For 10 crystals of space group P-3m1 we compute the density of states near the Fermi level, density and volume per atom with r2SCAN+rVV10 in VASP. The table gives the values. The formula fixes the mean atomic mass, so this column is not a calculated result.

```
crystal    mean atomic mass (u)  DOS within 0.2 eV of the Fermi level (states/eV per atom)  density (g/cm³)  volume per atom (Å³)
In2Ge2Te5                112.54                                                       0.22            6.366                  29.4
TaSnSe4                  102.59                                                       0.35            7.014                  24.3
AlAuTe2                  119.79                                                       0.32            8.199                  24.3
PtSn2                    144.17                                                       0.45           10.477                  22.9
Ga2Ge2Se5                 75.51                                                       0.15            5.744                  21.8
ReSeS                     99.08                                                       0.79            8.706                  18.9
InBP2                     46.89                                                       0.32            4.595                  16.9
AlAg                      67.43                                                       0.25            6.853                  16.3
SiGeC                     37.58                                                       0.16            4.225                  14.8
IrRu4                    119.30                                                       0.77           14.544                  13.6
```

Crystals with a higher density mostly have a higher density of states near the Fermi level as well. In2Ge2Te5 departs from this tendency. Its density is higher than that of InBP2 (6.366 g/cm³ against 4.595 g/cm³), but its density of states near the Fermi level is lower (0.22 states/eV per atom against 0.32 states/eV per atom). Averaging over the 3 crystals that contain germanium, we obtain a density of states near the Fermi level of 0.18 states/eV per atom. The remaining crystals average 0.46 states/eV per atom.